Comparing maximum shift of a host atom, maximum gap near the Fermi level and outward shift of the neighbours across tellurium vacancies

To get a feel for how such data can be read, we start from a table of 7 tellurium vacancies. Their maximum shift of a host atom, maximum gap near the Fermi level and outward shift of the neighbours were calculated with PBEsol in GPAW.

| crystal | crystal structure | defect | max. shift of a host atom (Å) | max. gap near the Fermi level (eV) | mean outward shift of neighbours (Å) |
|---|---|---|---|---|---|
| ZnTe | zinc blende | Te vacancy, cell of 31 atoms | 0.889 | 1.6 | -0.131 |
| Cd4TeSe3 | P-43m | Te vacancy, cell of 31 atoms | 0.751 | 1.1 | -0.457 |
| MoTe2 | – | Te vacancy, sheet, cell of 35 atoms | 0.166 | 0.9 | -0.065 |
| Bi4Te5Se | – | Te vacancy (site 1 of 3), sheet, cell of 19 atoms | 0.349 | 0.5 | -0.090 |
| BiSb3Te5Se | – | Te vacancy (site 2 of 5), sheet, cell of 19 atoms | 0.209 | 0.3 | -0.070 |
| Zn2HgTe2Se | P3m1 | Te vacancy (next to 3 Hg and 1 Zn), cell of 23 atoms | 0.723 | 0.2 | -0.390 |
| GeTe | – | Te vacancy, sheet, cell of 35 atoms | 0.848 | 0.2 | -0.304 |

For these crystals, the maximum gap near the Fermi level varies without any clear link to the maximum shift of a host atom.